## Crystals that contain caesium: static permittivity, electronic permittivity, band gap and transverse speed of sound

Each of the 15 crystals that contain caesium below appears with its static permittivity, electronic permittivity, band gap and transverse speed of sound, computed with PBEsol in the unnamed plane-wave code.

| crystal | static relative permittivity | electronic relative permittivity | band gap (eV) | transverse speed of sound (km/s) |
|---|---|---|---|---|
| Cs2LiLaF6 (Fm-3m) | 11.78 | 2.5 | 6.78 | 1.53 |
| CsRb3F4 (Pm-3m) | 8.41 | 2.2 | 5.18 | 1.78 |
| Cs2ZrBr6 (Fm-3m) | 7.75 | 3.6 | 2.72 | 1.18 |
| CsRbSnCl6 (F-43m) | 7.47 | 3.0 | 2.52 | 1.37 |
| Cs4GeSnCl12 (R-3m) | 6.02 | 3.0 | 2.32 | 1.32 |
| CsRb3H4 (Pm-3m) | 9.73 | 3.0 | 2.25 | 1.69 |
| CsInS2 (I4/mcm) | 8.33 | 4.9 | 2.12 | 1.70 |
| Cs2SeBr6 (Fm-3m) | 8.21 | 4.5 | 1.74 | 1.22 |
| Cs4Ca4SbAs2P (I4mm) | 13.27 | 6.2 | 1.62 | 1.66 |
| Cs3RbH4 (Pm-3m) | 11.06 | 3.2 | 1.60 | 1.50 |
| Cs2LiGaH6 (P-3m1) | 8.94 | 4.0 | 1.50 | 1.97 |
| Cs2PtI3Cl (Amm2) | 5.72 | 3.3 | 1.46 | 1.07 |
| Cs2PtI4 (P4/mmm) | 5.66 | 3.4 | 1.45 | 1.03 |
| Cs2PtI2Cl2 (Cmmm) | 5.96 | 3.4 | 1.42 | 1.11 |
| CsK3Tl4O4 (P1) | 10.65 | 5.2 | 1.20 | 1.35 |

- For transverse speed of sound, the extremes are Cs2LiGaH6 with 1.97 km/s and Cs2PtI4 with 1.03 km/s.
- On the whole, the static permittivity follows the transverse speed of sound, with a higher transverse speed of sound usually accompanied by a higher static permittivity.
- Compared with Cs2LiLaF6, CsRb3F4 has the higher transverse speed of sound (1.78 km/s against 1.53 km/s), but its static permittivity, 8.41, is lower than the 11.78 of Cs2LiLaF6.
- Likewise, the pair of CsInS2 and Cs3RbH4 does not follow the pattern, since CsInS2 has the higher transverse speed of sound (1.70 km/s against 1.50 km/s) while its static permittivity (8.33) is lower than that of Cs3RbH4 (11.06).

Not all of these crystals need to be makeable, and calculations of this kind do not settle the question. Some exist only on paper.